Computed surface energy, work function and band gap for films with (11-20) faces

The values below are calculated with PBE in Quantum ESPRESSO 7.5 and cover the surface energy, work function and band gap of 9 films with (11-20) faces.

```
crystal          crystal structure   film  surface energy (J/m²)  work function (eV)  band gap (eV)
ZnSiAsP(11-20)                 R3m  9.7 Å                  0.396               4.864           0.00
AlB2SbP2(11-20)               P3m1  5.4 Å                  0.825               4.815           0.00
Al3NiPt(11-20)                P3m1  4.1 Å                  1.497               4.714           0.00
MgPtO2(11-20)                 R-3m  5.9 Å                  0.918               4.676           0.00
TiAs(11-20)               P6_3/mmc  7.3 Å                  1.311               4.378           0.00
Mo2N(11-20)                   R-3m  7.3 Å                  2.729               4.122           0.00
PdBi(11-20)              NiAs type  4.3 Å                  0.524               3.743           0.00
LaYSb2(11-20)                 R-3m  6.8 Å                  1.017               3.679           0.00
Ca2N(11-20)                   R-3m  5.4 Å                  0.863               2.425           0.00
```

The surface energy and the work function show no clear relation in this table. Mo2N(11-20) has the highest surface energy in the table (2.729 J/m²), and ZnSiAsP(11-20) has the lowest surface energy (0.396 J/m²).